## Table of density and Poisson's ratio for crystals that contain oxygen

This table lists the density and Poisson's ratio of 9 crystals that contain oxygen, which I calculated with PBE in the unnamed plane-wave code.

```
crystal     structure  density (g/cm³)  Poisson's ratio
K2NiO2         I4/mmm            2.714             0.28
ScBS2O             Cc            2.998             0.28
VO2            P2_1/c            4.915             0.30
MgTiGeSnO6         R3            4.918             0.27
ScAlGa2O6          R3            5.030             0.30
SrCaSn2O6        Pmm2            5.546             0.28
SrZr2PbO6        Pmm2            6.424             0.31
In2O3            Fdd2            7.213             0.32
GaIn2BiO6          R3            7.663             0.34
```

As a rule, the Poisson's ratio is higher where the density is higher, though not in every case. SrCaSn2O6 has a higher density than VO2 (5.546 g/cm³ against 4.915 g/cm³), yet its Poisson's ratio is lower (0.28 against 0.30).

PBE usually gives volumes slightly larger than measured ones, and so densities that are slightly too low. These results do not establish that all of the crystals can be produced. Some of them have so far only been described on paper.